### The maximum zone-centre phonon frequency without LO shift and shear modulus of crystals of space group P3m1, calculated

Calculated values of maximum zone-centre phonon frequency without LO shift and shear modulus follow for 9 crystals of space group P3m1. Method: MACE-MPA-0. Program: MACE 0.3.16.

| crystal | max. phonon at Γ, no LO shift (cm⁻¹) | shear modulus (GPa) |
|---|---|---|
| NiAuSnSb | 191 | 31 |
| Mn3CdSe4 | 201 | 13 |
| Al2CuAg | 285 | 28 |
| Al3CoNiIr | 338 | 77 |
| ZnBeCdSe3 | 510 | 22 |
| TaNb3N4 | 521 | 42 |
| Ga6As3P2N | 528 | 29 |
| GePbC | 588 | 11 |
| Si7GeSnC7 | 828 | 86 |

Of the crystals listed, Si7GeSnC7 has the highest shear modulus (86 GPa). The lowest belongs to GePbC (11 GPa). Knowing the shear modulus of a crystal in this table says little about its maximum zone-centre phonon frequency without LO shift.